### Effective hole mass, effective electron mass and volume per atom of crystals that contain tin

Logged here are 9 crystals that contain tin with their effective hole mass, effective electron mass and volume per atom, computed at the rev-vdW-DF2 level using VASP. Unlike the other columns, the mean atomic mass is not a computed quantity but follows from the formula.

```
crystal,hole mass (mₑ),electron mass (mₑ),mean atomic mass (u),volume per atom (Å³)
Sn8TeSe5S2 (Pm),0.422,0.191,96.02,27.3
Sn8TeS7 (Cm),1.023,0.242,81.36,25.9
SrSnS3 (R3m),1.254,0.253,60.50,24.1
Sn3Se5S (P31m),0.642,0.283,87.01,25.7
SnS (Cmce),0.218,0.290,75.38,25.2
Ge3SnSe3S (Pm),0.311,0.373,75.70,23.9
HfSnS4 (P-3m1),0.796,0.448,70.91,22.5
Mg3Sn5O8 (P4mm),1.516,0.599,49.65,17.7
Sn2H2O (C2/m),0.304,0.690,51.09,16.9
```

Of the crystals listed, Sn8TeSe5S2 has the largest volume per atom, at 27.3 Å³, whilst Sn2H2O has the smallest, at 16.9 Å³. Taken across the table, the crystals with the larger volume per atom mostly show the smaller effective electron mass. It does not hold for Sn3Se5S against SrSnS3: volume per atom 25.7 Å³ against 24.1 Å³, but effective electron mass 0.283 mₑ against 0.253 mₑ, so the effective electron mass of Sn3Se5S is larger.